Table of net spin moment per atom, mean nearest-neighbour distance and density of states at the Fermi level for films with (110) faces

Unnamed-code calculations at the PBE level gave the net spin moment per atom, mean nearest-neighbour distance and density of states at the Fermi level of the 7 films with (110) faces listed here.

```
crystal	crystal structure	film	net moment per atom (μB)	mean nearest-neighbour distance (Å)	DOS at the Fermi level (states/eV per atom)
TiFe2Co3(110)	–	12 Å, Ti at the surface	1.508	2.433	0.63
TiW3Si3Ge2(110)	–	14 Å, Ti at the surface	0.122	2.598	0.71
Fe2Co3Ru(110)	–	12 Å, Ru at the surface	2.074	2.440	0.78
Mn2AlGa(110)	Pmmm	6.5 Å	1.375	2.617	0.72
MnFe2Co3(110)	–	12 Å, Mn at the surface	2.327	2.420	0.57
Co(110)	fcc	20.0 Å	1.680	2.445	1.18
FeCo(110)	CsCl type	16.1 Å	2.260	2.437	0.60
```

As a rule, a larger mean nearest-neighbour distance goes with a higher density of states at the Fermi level in this table. Compare TiW3Si3Ge2(110) and Fe2Co3Ru(110): the mean nearest-neighbour distance is 2.598 Å against 2.440 Å, the density of states at the Fermi level 0.71 states/eV per atom against 0.78 states/eV per atom, so TiW3Si3Ge2(110) combines a larger mean nearest-neighbour distance with a density of states at the Fermi level that is lower. The tendency also fails for Mn2AlGa(110) and Co(110). Although the mean nearest-neighbour distance of Mn2AlGa(110) is larger (2.617 Å against 2.445 Å), its density of states at the Fermi level is lower (0.72 states/eV per atom against 1.18 states/eV per atom for Co(110)).